# Table of density, formation energy and effective hole mass for crystals that contain phosphorus

For each of 15 crystals that contain phosphorus, the density, formation energy and effective hole mass were calculated with PBEsol in VASP and entered in the table below.

```
crystal        structure  density (g/cm³)  formation energy (eV/atom)  hole mass (mₑ)
Al8Ga2Sb5AsP4         C2             3.90                     −0.2434            0.20
AlGa3P4             P3m1             3.70                     −0.4391            0.30
Zn2AlPN4             I-4             4.91                     −0.8098            1.14
Al3InP4            P-4m2             3.07                     −0.4714            0.31
B6SbAsP4            C222             4.16                     −0.1593            0.27
InSnPS6               R3             4.16                     −0.2672            0.63
GaIn6P7               R3             4.71                     −0.2265            0.13
YAlP2               P3m1             2.94                     −0.6743            1.19
Al5BP6              P3m1             2.41                     −0.3952            0.40
Al2Ga4AsP5            P1             3.78                     −0.4297            0.29
AlGaIn2P4             Pm             4.12                     −0.3299            0.21
Ga3As2P               Cc             4.96                     −0.3412            0.12
Al4PN3                Pm             3.01                     −1.0555            0.38
Al5InP6               Cm             2.84                     −0.5093            0.32
AlGaBP3             P3m1             3.21                     −0.2321            0.27
```

The formation energy and the effective hole mass broadly run against each other: crystals whose formation energy is higher mostly have a smaller effective hole mass. The tendency fails for InSnPS6 relative to AlGa3P4: the formation energy is higher for InSnPS6 (−0.2672 eV/atom, as against −0.4391 eV/atom), whereas the effective hole mass is larger (0.63 mₑ, as against 0.30 mₑ). The largest effective hole mass belongs to YAlP2 (1.19 mₑ) and the smallest to Ga3As2P (0.12 mₑ).